Elemental crystals: density and volume per atom

Here are 11 elemental crystals. We calculated their density and volume per atom with AM05, using VASP.

| crystal | structure | density (g/cm³) | volume per atom (Å³) |
|---|---|---|---|
| K | bcc | 0.88 | 74.05 |
| Bi | bcc | 11.59 | 29.94 |
| Lu | bcc | 10.24 | 28.38 |
| Sn | bcc | 7.61 | 25.89 |
| Zr | hcp | 6.72 | 22.53 |
| Al | fcc | 2.78 | 16.11 |
| Mo | bcc | 10.43 | 15.27 |
| Si | hcp | 3.41 | 13.69 |
| Cu | fcc | 9.31 | 11.33 |
| Be | P4/mmm | 1.41 | 10.62 |
| C | P6_3/mmc | 3.56 | 5.60 |

Which crystal has the largest volume per atom? That's K, at 74.05 Å³. The smallest belongs to C, at 5.60 Å³. What about the volume per atom and the density? In this table I don't see a clear link between them. The density comes from two numbers. One is the mean atomic mass, in u. The other is the volume per atom, in Å³. Divide the first by the second and multiply by 1.6605 for g/cm³.